Results for crystals that contain strontium: minimum direct gaps

Using Quantum ESPRESSO 7.5 at the PBE level, we obtain the minimum direct gaps of 8 crystals that contain strontium, listed in the table. Before these calculations, we relax the crystal structures with PBEsol. The column for the mean atomic mass follows from each formula and needs no calculation.

```
crystal            minimum direct gap (eV)  mean atomic mass (u)
Sr2ZnN2 (I4/mmm)                     0.843                 53.73
Sr3HfTiO7 (I4mm)                     2.169                 50.10
BaSrTi2O6 (Pmm2)                     2.242                 41.67
Sr4PtO6 (R-3c)                       2.264                 58.32
Sr2HfTiO6 (I4/m)                     2.833                 49.76
BaSrTiSnO6 (I-4)                     3.104                 48.75
SrMgZrHfO6 (Pmm2)                    3.329                 47.76
Sr2ZrHfO6 (Fm-3m)                    3.625                 54.09
```

The minimum direct gap is largest for Sr2ZrHfO6, at 3.625 eV, and smallest for Sr2ZnN2, at 0.843 eV. For these crystals, knowing the minimum direct gap tells us little about the mean atomic mass. BaSrTi2O6 and Sr4PtO6 have nearly the same minimum direct gap (2.242 eV and 2.264 eV), but clearly different values of the mean atomic mass (41.67 u and 58.32 u).